Using CP2K at the optB88-vdW level, we have calculated the density, minimum direct gap and volume per atom of 16 crystals of two elements, and the table below sets them side by side. Unlike the other columns, the mean atomic mass is not calculated but simply read off from the formula.

```
crystal	density (g/cm³)	minimum direct gap (eV)	mean atomic mass (u)	volume per atom (Å³)
HgCl (I4/mmm)	7.0	2.6	118.02	28.100
PdP2 (C2/c)	5.4	0.7	56.12	17.249
SrCl2 (fluorite)	3.1	5.4	52.84	28.607
P3N5 (Imm2)	3.6	3.2	20.37	9.433
MoO3 (P2_1/m)	4.7	2.6	35.99	12.604
NaH (P6_3/mmc)	1.2	4.3	12.00	16.615
MoO3 (Pnma)	4.7	2.7	35.99	12.805
Si4Ge (R-3m)	2.9	1.2	36.99	21.042
Bi2S3 (R-3m)	6.3	0.5	102.83	26.935
Si5Ge3 (Cmm2)	3.4	0.6	44.79	21.642
AlSb (wurtzite)	4.1	1.1	74.37	30.221
KSe (P-62m)	2.8	1.1	59.03	34.449
ZnF2 (rutile)	4.7	3.5	34.46	12.049
NaH (rock salt)	1.4	4.9	12.00	13.808
SiO2 (C2)	2.0	6.3	20.03	17.020
ZrS2 (CdI2 type)	3.8	1.4	51.78	22.768
```

The table suggests that the volume per atom generally follows the mean atomic mass: crystals whose mean atomic mass is higher mostly have a volume per atom that is larger too. MoO3 (P2_1/m) is one case that doesn't fit. Its mean atomic mass of 35.99 u is higher than the 20.03 u of SiO2. Its volume per atom of 12.604 Å³ is smaller than the 17.020 Å³ of SiO2. If we separate out the 3 crystals that contain oxygen, their mean volume per atom comes to 14.143 Å³, compared with 21.763 Å³ for the others. In the table, KSe has the largest volume per atom and P3N5 the smallest, with values of 34.449 Å³ and 9.433 Å³ respectively.